Calculated distance to the site's neighbours and change in volume per atom across nitrogen-doped crystals

The table lists the distance to the site's neighbours and change in volume per atom of 8 nitrogen-doped crystals, which we calculate with PBEsol in VASP.

| crystal | crystal structure | defect | mean distance to neighbours (Å) | change in volume (%) |
|---|---|---|---|---|
| Si7Ge | Pm | N-doped, cell of 32 atoms | 1.9711 | −4.6 |
| Sn4Se5S3 | Cm | N-doped, cell of 24 atoms | 2.1315 | −3.5 |
| ReSeS | F-43m | N-doped, cell of 24 atoms | 2.0506 | −1.7 |
| Si5SnC6 | P3m1 | N-doped, cell of 48 atoms | 1.9457 | −0.4 |
| Si2Ge2SnC | P3m1 | N-doped, cell of 24 atoms | 1.8198 | 0.4 |
| RbNaH2O2 | Pm | N-doped, cell of 36 atoms | 1.0431 | 0.5 |
| MgSiO3 | C2/m | N-doped, cell of 30 atoms | 1.6797 | 0.7 |
| SiGeO4 | Cmmm | N-doped, cell of 24 atoms | 1.8622 | 0.8 |

Crystals with a larger distance to the site's neighbours mostly have a smaller change in volume per atom. One exception involves N-doped SiGeO4 and N-doped RbNaH2O2. The distance to the site's neighbours of N-doped SiGeO4 is larger (1.8622 Å against 1.0431 Å), but its change in volume per atom is larger (0.8 % against 0.5 %). Despite a similar distance to the site's neighbours, 1.9711 Å for N-doped Si7Ge and 1.9457 Å for N-doped Si5SnC6, the two differ clearly in the change in volume per atom: −4.6 % against −0.4 %. The 3 crystals that contain oxygen have a mean change in volume per atom of 0.7 %, the others one of −2.0 %. The change in volume per atom reaches its maximum for N-doped SiGeO4 (0.8 %) and its minimum for N-doped Si7Ge (−4.6 %).